## Change in volume per atom and gap between filled and empty levels for phosphorus-doped crystals

We calculated the change in volume per atom and gap between filled and empty levels of 10 phosphorus-doped crystals. The method was HSE06, and the program was the unnamed code. The results are in the table.

| crystal | crystal structure | defect | change in volume (%) | gap between filled and empty levels (eV) |
|---|---|---|---|---|
| AgInTe2 | I-42d | P-doped, cell of 32 atoms | −2.4 | 0.00 |
| Si6Ge3Sn | Imm2 | P-doped, cell of 30 atoms | −0.8 | 0.00 |
| Sr2TiO4 | I4/mmm | P-doped, cell of 35 atoms | 6.6 | 1.83 |
| HgS | zinc blende | P-doped, cell of 32 atoms | −0.3 | 0.00 |
| GaInTe2 | I4/mcm | P-doped, cell of 32 atoms | −3.9 | 0.00 |
| ZnAl2O4 | spinel | P-doped, cell of 28 atoms | 5.6 | 0.00 |
| CsCuC2 | P4_2/mmc | P-doped, cell of 32 atoms | 1.4 | 0.85 |
| TiO2 | I4_1/amd | P-doped, cell of 30 atoms | 5.3 | 1.87 |
| BaCu2O2 | I4_1/amd | P-doped, cell of 30 atoms | 4.4 | 0.91 |
| GeO2 | P4_12_12 | P-doped, cell of 24 atoms | 5.9 | 2.73 |

Gap between filled and empty levels and change in volume per atom tended to rise together. A larger gap between filled and empty levels usually came with a larger change in volume per atom. Compare P-doped CsCuC2 with P-doped ZnAl2O4. The gap between filled and empty levels of P-doped CsCuC2 was 0.85 eV, that of P-doped ZnAl2O4 was 0.00 eV. The change in volume per atom came to 1.4 % and 5.6 %. So the change in volume per atom of P-doped CsCuC2 was smaller, against the tendency. The 5 crystals that contain oxygen had a mean gap between filled and empty levels of 1.47 eV. The others averaged 0.17 eV.